Calculated c-axis phonon-limited resistivity at 300 K, product of resistivity and mean free path and density of crystals of four elements

This page collects calculated c-axis phonon-limited resistivity at 300 K, product of resistivity and mean free path and density for 9 crystals of four elements. The calculations used PBEsol as implemented in the unnamed plane-wave code.

```
crystal     structure  c-axis phonon-limited resistivity at 300 K (μΩ cm)  resistivity × mean free path (×10⁻¹⁶ Ω m²)  density (g/cm³)
SrMg2AlIn        I4mm                                                  17                                       14.55              3.5
TiNbCN            R3m                                                  25                                        8.37              6.8
SrCuAuGe2       I-4m2                                                  11                                       13.76              8.4
AgPdSnSb         P3m1                                                  21                                       11.72              8.8
WMoSi3Ge         P4mm                                                  11                                       49.30              8.8
In2Au2SnSb      P-4m2                                                  20                                       13.22              9.8
InAgAuSb         P3m1                                                  17                                       12.77             10.0
ZrHfCN            R3m                                                  11                                       10.36             10.2
TaNbCN            R3m                                                  42                                        8.56             11.5
```

The mean c-axis phonon-limited resistivity at 300 K is 26 μΩ cm for the 3 crystals that contain carbon and 16 μΩ cm for all others. The c-axis phonon-limited resistivity at 300 K mostly runs against the product of resistivity and mean free path. A crystal whose product of resistivity and mean free path is larger usually has a lower c-axis phonon-limited resistivity at 300 K. An exception appears with In2Au2SnSb, whose product of resistivity and mean free path of 13.22 ×10⁻¹⁶ Ω m² exceeds that of ZrHfCN (10.36 ×10⁻¹⁶ Ω m²). Its c-axis phonon-limited resistivity at 300 K, 20 μΩ cm, is nevertheless higher than that of ZrHfCN, 11 μΩ cm.